Below are density of states near the Fermi level, mean nearest-neighbour distance and formation energy for 8 crystals that contain cadmium. The values were computed with PBE, using SIESTA 5.4.2.

| crystal | DOS within 0.2 eV of the Fermi level (states/eV per atom) | mean nearest-neighbour distance (Å) | formation energy (eV/atom) |
|---|---|---|---|
| CdGeN2 (R3m) | 0.15 | 1.9632 | 0.214 |
| Mg2CdBi2 (P-3m1) | 0.30 | 3.0373 | −0.063 |
| In2Cd (antifluorite) | 0.39 | 3.0272 | 0.048 |
| CdSnN2 (R3m) | 0.17 | 2.1277 | 0.263 |
| LaCd2Ge2 (P-3m1) | 0.48 | 2.8379 | −0.352 |
| CdSnN2 (P3m1) | 0.19 | 2.1330 | 0.277 |
| Cd4Sb2O (I4/mmm) | 0.28 | 2.5173 | −0.180 |
| MgCdAg2 (P4/mmm) | 0.26 | 2.9162 | −0.181 |

LaCd2Ge2 has the highest density of states near the Fermi level in the table (0.48 states/eV per atom), CdGeN2 the lowest (0.15 states/eV per atom). The table shows a tendency toward a higher density of states near the Fermi level in crystals with a larger mean nearest-neighbour distance. Mg2CdBi2 and LaCd2Ge2 depart from this. The mean nearest-neighbour distance of Mg2CdBi2 is larger (3.0373 Å against 2.8379 Å), but its density of states near the Fermi level is lower (0.30 states/eV per atom against 0.48 states/eV per atom).